**Outward shift of the neighbours and maximum shift of a host atom results for point defects in crystals that contain tellurium**

The table below lists the outward shift of the neighbours and maximum shift of a host atom of 10 point defects in crystals that contain tellurium, calculated with SevenNet-l3i5 in SevenNet.

| crystal | crystal structure | defect | mean outward shift of neighbours (Å) | max. shift of a host atom (Å) |
|---|---|---|---|---|
| Zn3Cd2Te2S3 | R3m | Te vacancy (site 2 of 2), cell of 29 atoms | −0.1 | 1.329 |
| Pb3Te2S | I4/mmm | Pb vacancy (next to 4 S and 2 Te), cell of 29 atoms | 0.2 | 0.310 |
| Zn3Te2Se | I-4m2 | Zn vacancy (next to 2 Se and 2 Te), cell of 29 atoms | −0.2 | 0.326 |
| Ge2TeS | Cm | Te-on-S antisite, cell of 36 atoms | 0.2 | 0.243 |
| Sc2Te2Se | – | Sc vacancy, sheet, cell of 34 atoms | 0.1 | 0.111 |
| NbWTe4 | – | Nb-on-Te antisite (next to 2 Nb and 1 W), sheet, cell of 36 atoms | 0.1 | 0.499 |
| Sb4Te3Se3 | Pm | Se-on-Te antisite (site 3 of 3), cell of 30 atoms | 0.0 | 0.089 |
| GeSb2Te4 | R-3m | Ge-on-Sb antisite, cell of 28 atoms | −0.1 | 0.142 |
| Cd3TeS2 | P3m1 | Te vacancy, −3% biaxial strain in the (0001) plane, cell of 23 atoms | −0.4 | 0.692 |
| WTe2 | – | Te-on-W antisite, sheet, cell of 36 atoms | 0.3 | 0.641 |

The maximum shift of a host atom and the outward shift of the neighbours appeared unrelated for this set. The Te-on-W antisite in WTe2 came out with the largest outward shift of the neighbours, 0.3 Å. At the other end, the Te vacancy in Cd3TeS2 gave −0.4 Å.